The following table gives calculated values for 6 crystals that contain sulfur: the net spin moment per atom, density of states near the Fermi level and degree of spin polarisation near the Fermi level, obtained with revPBE in GPAW 26.7.0. The geometry of each crystal was taken from a previous relaxation with PBE. The mean atomic mass is not a result of the calculations. It follows directly from the chemical formula.

```
crystal          mean atomic mass (u)  net moment per atom (μB)  DOS within 0.2 eV of the Fermi level (states/eV per atom)  degree of spin polarisation (%)
Rb4VS4 (P-43m)                     58                       0.1                                                        0.6                            100.0
CuSO4 (F-43m)                      27                       0.2                                                        1.0                             97.0
CaNiSO (Pmmm)                      37                       0.2                                                        0.5                             60.1
NbMn2AlS6 (R3)                     42                       0.6                                                        0.3                             86.8
CrTlS2 (R3m)                       80                       0.7                                                        0.4                             53.0
MnS (rock salt)                    43                       2.3                                                        0.5                              0.5
```

Crystals with a higher degree of spin polarisation near the Fermi level tend to have a smaller net spin moment per atom, though not without exception. The trend does not hold for NbMn2AlS6 and CaNiSO. Although NbMn2AlS6 has the higher degree of spin polarisation near the Fermi level, 86.8 % compared with 60.1 %, its net spin moment per atom of 0.6 μB is larger than that of CaNiSO, 0.2 μB. The net spin moment per atom ranges from 0.1 μB for Rb4VS4 to 2.3 μB for MnS.